The net spin moment per atom and band gap given here for 7 crystals of space group I4_1/amd were obtained by calculation, using r2SCAN as implemented in VASP. The calculations use structures that had first been relaxed with PBE. Unlike the other columns, the mean atomic mass was not calculated but taken from the formula of each crystal.

```
crystal  net moment per atom (μB)  band gap (eV)  mean atomic mass (u)
LiVO2                       0.000            0.0                  22.5
CeVO4                       0.167            0.0                  42.5
LiCoF4                      0.667            0.9                  23.6
VO2                         0.333            0.0                  27.6
Cu2GeO4                     0.286            0.5                  37.7
LiFeF4                      0.833            2.0                  23.1
TmVO4                       0.333            1.4                  47.3
```

As a general tendency, the net spin moment per atom is larger where the band gap is larger. Not every pair follows the trend. Cu2GeO4, whose band gap is larger than that of VO2 (0.5 eV versus 0.0 eV), has a net spin moment per atom of 0.286 μB, which is smaller than the 0.333 μB found for VO2. The mean net spin moment per atom is 0.208 μB for the 4 crystals that contain vanadium and 0.595 μB for all the others.